Crystals of space group P31m that contain phosphorus, formation energy, lattice parameter a and density

Calculated with MACE-MPA-0+D3(BJ) in MACE, the formation energy, lattice parameter a and density of 6 crystals of space group P31m that contain phosphorus are listed here. The mean atomic mass is not a calculated result but follows from the formula.

```
crystal        formation energy (eV/atom)  a (Å)  density (g/cm³)  mean atomic mass (u)
B6P5N                               -0.37  5.388             2.98                    19
Al3In3Sb2AsP3                       -0.17  7.179             4.51                    70
AlGa2In3As3P3                       -0.24  7.064             4.72                    69
Al3Ga3Sb2As3P                       -0.30  7.059             4.54                    66
Al5InP6                             -0.50  6.755             2.86                    36
Al3Ga3SbAs3P2                       -0.37  6.935             4.25                    58
```

Al3In3Sb2AsP3 has the largest lattice parameter a in the table, 7.179 Å. The smallest belongs to B6P5N, with 5.388 Å. Sorted by lattice parameter a, the crystals stand in exactly the same order as sorted by mean atomic mass.